Minimum direct gap and ionisation energy of films with (100) faces

The table below lists the minimum direct gap and ionisation energy of 6 films with (100) faces, all calculated with BLYP in VASP 6.6.1. Structure relaxation was done separately, with PBEsol, ahead of the calculations reported here.

\begin{tabular}{lrrrr}
\hline
crystal & crystal structure & film & minimum direct gap (eV) & ionisation energy (eV) \\
\hline
LiGaSeS(100) & Pmn2\_1 & 9.7 Å & 2.103 & 5.5 \\
ZrTiO4(100) & I-4m2 & 7.8 Å & 3.269 & 6.6 \\
LiGaS2(100) & Pna2\_1 & 16.4 Å & 2.441 & 5.8 \\
BaIF(100) & P4/nmm & 11.5 Å & 3.562 & 4.9 \\
HfO2(100) & – & 7 Å, O at the surface & 3.716 & 5.6 \\
K2PtH4(100) & I4/mmm & 14.2 Å & 2.656 & 4.7 \\
\hline
\end{tabular}

Of all entries, HfO2(100) has the largest minimum direct gap at 3.716 eV, and LiGaSeS(100) has the smallest minimum direct gap at 2.103 eV. There is no obvious link between minimum direct gap and ionisation energy among these crystals.